**Computed density of states near the Fermi level and defect formation energy in point defects in crystals that contain silicon**

Each of the 9 point defects in crystals that contain silicon below was calculated with PBEsol in GPAW, and the table gives the resulting density of states near the Fermi level and defect formation energy.

| crystal | crystal structure | defect | DOS within 0.4 eV of the Fermi level (states/eV per atom) | defect formation energy (eV) |
|---|---|---|---|---|
| Ti5Si3C | P6_3/mcm | C-on-Si antisite, cell of 36 atoms | 0.6 | 2.20 |
| YRu2Si2 | I4/mmm | Y vacancy, cell of 24 atoms | 0.5 | 5.26 |
| HfTi3Si4 | Pm | Si interstitial, cell of 33 atoms | 0.4 | 3.63 |
| HfTiSi4 | Amm2 | Si vacancy (site 3 of 4), cell of 29 atoms | 0.3 | 1.58 |
| TaSiC2 | R3m | Si vacancy, cell of 27 atoms | 0.3 | 3.82 |
| CaSi2 | CdI2 type | C interstitial, cell of 28 atoms | 0.2 | 1.91 |
| Si3Ge5Sn2 | R3m | Sn vacancy (site 1 of 2), cell of 29 atoms | 0.2 | 0.97 |
| Si3Ge2C | P3m1 | C vacancy, cell of 23 atoms | 0.2 | -1.36 |
| Si2Ge3Sn | P3m1 | Sn-on-Ge antisite (next to 1 Si and 3 Sn), cell of 24 atoms | 0.1 | 0.61 |

Crystals with a higher density of states near the Fermi level mostly have a higher defect formation energy as well, though not in every case. The C-on-Si antisite in Ti5Si3C and the Si vacancy in TaSiC2 go the other way. Although the density of states near the Fermi level of the C-on-Si antisite in Ti5Si3C is higher (0.6 states/eV per atom versus 0.3 states/eV per atom), its defect formation energy of 2.20 eV is lower than the 3.82 eV found for the Si vacancy in TaSiC2. The defect formation energy is highest for the Y vacancy in YRu2Si2 (5.26 eV) and lowest for the C vacancy in Si3Ge2C (-1.36 eV). The mean defect formation energy is 0.07 eV for the 3 crystals that contain germanium and 3.07 eV for those that do not.